### Values of maximum shift of a host atom and maximum atomic spin moment for a set of point defects in crystals that contain gadolinium

For 6 point defects in crystals that contain gadolinium, I calculated the maximum shift of a host atom and maximum atomic spin moment with PBE in VASP, and the results are in the table below.

\begin{tabular}{lrrrr}
\hline
crystal & crystal structure & defect & max. shift of a host atom (Å) & max. spin moment of an atom (μB) \\
\hline
GdInN2 & R-3m & Gd-on-In antisite, cell of 28 atoms & 0.06 & 6.76 \\
Na3GdBr6 & R3 & Na vacancy (site 3 of 3), cell of 29 atoms & 0.12 & 6.76 \\
LaGdH6 & R-3m & Gd vacancy, cell of 31 atoms & 0.21 & 6.77 \\
NaGdO2 & I4\_1/amd & O vacancy, cell of 31 atoms & 0.13 & 6.77 \\
LaGdO3 & P3m1 & La-on-Gd antisite, +1\% biaxial strain in the (0001) plane, cell of 30 atoms & 0.06 & 6.77 \\
GdH3O3 & P6\_3/m & O vacancy, cell of 27 atoms & 1.01 & 6.79 \\
\hline
\end{tabular}

Broadly speaking, a crystal with a larger maximum atomic spin moment also has a larger maximum shift of a host atom, but the pattern is not strict. Against this, the La-on-Gd antisite in LaGdO3 has a larger maximum atomic spin moment than the Na vacancy in Na3GdBr6 (6.77 μB against 6.76 μB), while its maximum shift of a host atom is smaller: 0.06 Å against 0.12 Å.